The table below lists the effective electron mass and minimum direct gap of 12 crystals of two elements, calculated with r2SCAN in VASP 6.6.1. The crystal structures had been relaxed with PBEsol before these calculations were carried out. The mean atomic mass is not a result of the calculations. It follows directly from the chemical formula.

| crystal | mean atomic mass (u) | electron mass (mₑ) | minimum direct gap (eV) |
|---|---|---|---|
| WS3 (P2_1/c) | 70.00 | 0.4 | 1.093 |
| Ta2S5 (Pmmn) | 74.60 | 0.8 | 1.370 |
| In2O3 (Pbcn) | 55.53 | 0.2 | 1.561 |
| Si3C5 (P-43m) | 18.04 | 0.6 | 1.716 |
| Al4C3 (R-3m) | 20.57 | 0.3 | 2.380 |
| SnO2 (P6_222) | 50.24 | 0.4 | 2.651 |
| La2O3 (Ia-3) | 65.16 | 0.7 | 4.091 |
| Sc2O3 (P-3m1) | 27.58 | 0.9 | 4.485 |
| Y2O3 (Ia-3) | 45.16 | 0.6 | 4.785 |
| SiO2 (Fddd) | 20.03 | 0.5 | 6.308 |
| SiO2 (P1) | 20.03 | 0.7 | 6.309 |
| BN (zinc blende) | 12.41 | 0.4 | 9.558 |

The largest effective electron mass here is that of Sc2O3, 0.9 mₑ, and the smallest is found for In2O3, 0.2 mₑ. In this table there is no clear relation between the effective electron mass and the minimum direct gap.